This table covers 7 crystals of space group P3m1 that contain phosphorus. It shows the elastic constant C44 and lattice parameter a of each. The values were computed with SevenNet-l3i5+D3(BJ), using SevenNet.

```
crystal  C44 (GPa)   a (Å)
GaAlP2       32.87  3.8432
AlIn2P3      29.27  4.0459
AlIn3P4      28.13  4.0798
GaInP2       27.19  3.9991
Al4As3P      26.15  3.9614
Zn2PBr        5.34  3.9644
Zn2PCl        4.04  3.9371
```

Knowing the lattice parameter a does not help to predict the elastic constant C44 for these crystals. Consider the 3 crystals that contain indium. On average their lattice parameter a is 4.0416 Å. The other crystals average 3.9265 Å. The largest lattice parameter a belongs to AlIn3P4, with 4.0798 Å. The smallest belongs to GaAlP2, with 3.8432 Å.